# Crystals that contain iridium: bulk moduli

Calculations with PET-MAD-S 1.6 in UPET supply the bulk moduli of 11 crystals that contain iridium, which the following table sets side by side. The formula alone fixes the mean atomic mass, so this column is not a computed result.

```
crystal,mean atomic mass (u),bulk modulus (GPa)
HfTaIr6 (Fm-3m),189.1,260.11
Ir3WO8 (C2/m),74.0,234.16
IrMo7 (Pm-3),108.0,215.34
PtIrMo6 (Pm-3),120.4,211.11
IrMoO5 (Pmma),52.6,210.20
IrWO5 (Amm2),65.2,208.93
AlIr (CsCl type),109.6,201.95
CuAgIrRu (P3m1),116.2,184.02
Nb6AuIr (P-4m2),118.3,167.42
Al8Cu2PtIr (P422),60.9,124.01
Ir3Te2Se4 (Cm),127.5,95.26
```

Knowing the mean atomic mass of a crystal here tells us little about its bulk modulus. The bulk modulus ranges from 95.26 GPa for Ir3Te2Se4 up to 260.11 GPa for HfTaIr6.